On the volume per atom and density of crystals of space group P-4m2

Calculations with MACE-MPA-0 in MACE yield the volume per atom and density of 13 crystals of space group P-4m2, which the table collects. Unlike the other columns, the mean atomic mass is taken from the formula, not from the calculations.

```
crystal      volume per atom (Å³)  mean atomic mass (u)  density (g/cm³)
Eu3LuCd2Hg2                 28.75                 157.1             9.07
Pb2TeSe                     44.39                 155.2             5.81
Zr3HfSe8                    24.25                  90.3             6.18
HfPbO4                      12.21                  74.9            10.20
Mn3Fe3Sn2N2                 12.03                  59.8             8.25
Na3Zr3In2C2                 20.19                  59.6             4.91
HfNbGe2O8                   10.73                  45.4             7.03
Zr2HfTiO8                   11.30                  44.7             6.57
HfTi2NbO8                   10.72                  41.3             6.39
Zr2TiGeO8                   11.11                  35.9             5.37
Si2GeC                      14.86                  35.2             3.93
Nb2AsPO10                   13.34                  32.3             4.02
NaCuH2O2                    10.71                  20.1             3.11
```

The volume per atom ranges from 10.71 Å³ for NaCuH2O2 to 44.39 Å³ for Pb2TeSe. A larger volume per atom is, for the most part, accompanied by a higher mean atomic mass. The tendency does not hold for Nb2AsPO10 and HfNbGe2O8. Although Nb2AsPO10 has a larger volume per atom (13.34 Å³, compared with 10.73 Å³), its mean atomic mass is lower: 32.3 u against 45.4 u. A mean volume per atom of 11.45 Å³ is found for the 7 crystals that contain oxygen, compared with 24.08 Å³ for the rest.